## Distance to the site's neighbours and change in volume per atom of point defects in crystals that contain aluminium

Calculated values of distance to the site's neighbours and change in volume per atom are given below for 19 point defects in crystals that contain aluminium. All were obtained with PET-MAD-S 1.6 using UPET.

```
crystal        crystal structure                                                              defect  mean distance to neighbours (Å)  change in volume (%)
TiAl                      P4/mmm                                                             12.5% B                           2.7470                  -4.3
Al3InAsN3                   P3m1  Zn-doped, +3% biaxial strain in the (0001) plane, cell of 32 atoms                           2.0786                  -1.1
Ti2Al2Cu2PtIr              P-4m2                                          Si-doped, cell of 32 atoms                           2.6018                  -0.5
Al5GaN6                       Cm                                                             5.56% O                           1.9585                  -0.2
Al2In2Sb3As                   Pm                                          Ga-doped, cell of 32 atoms                           2.6189                  -0.1
SrAl2Si2                   P-3m1                                          Ge-doped, cell of 30 atoms                           2.5188                  -0.1
TaAlRu2                   P4/mmm                                          Ir-doped, cell of 32 atoms                           2.8594                   0.2
AlW2N                   P6_3/mmc                                           B-doped, cell of 32 atoms                           2.1696                   0.8
AlGa7Pt4                   P-43m                                          Cd-doped, cell of 48 atoms                           2.7309                   0.8
Al3Cu3AgPt5                 P2/m                                                              10% Au                           2.7540                   0.8
Al2NiCu                   P4/mmm                                          Zn-doped, cell of 32 atoms                           2.7307                   0.9
ZnAlInO4                     R3m                                          Ge-doped, cell of 28 atoms                           1.8666                   0.9
ZnAl2O4                   spinel                                          Ge-doped, cell of 28 atoms                           1.9234                   1.3
Ti5Al2C3                    R-3m                                                              20% Nb                           2.2417                   1.5
Al3B4PN6                    Imm2                                                             8.33% C                           1.6454                   1.6
AlGa2Sb2As                  P2_1                                          In-doped, cell of 24 atoms                           2.7651                   1.7
AlAgS2                      P3m1                                          Pb-doped, cell of 36 atoms                           2.7892                   1.8
ZnAl4Pd                     I422                                          Cd-doped, cell of 24 atoms                           2.7341                   2.7
Mo2AlN                  P6_3/mmc                                                               25% P                           2.4994                   4.6
```

The largest distance to the site's neighbours in the table is found for Ir-doped TaAlRu2 (2.8594 Å), the smallest for Al3B4PN6 with 8.33% C (1.6454 Å). No systematic connection is found between the distance to the site's neighbours and the change in volume per atom of the crystals listed. A mean distance to the site's neighbours of 2.0703 Å is found for the 5 crystals that contain nitrogen, compared with 2.5630 Å for the remainder. The change in volume per atom is -4.3 % for TiAl with 12.5% B and 0.9 % for Zn-doped Al2NiCu, a clear difference, even though the distance to the site's neighbours is almost the same (2.7470 Å and 2.7307 Å).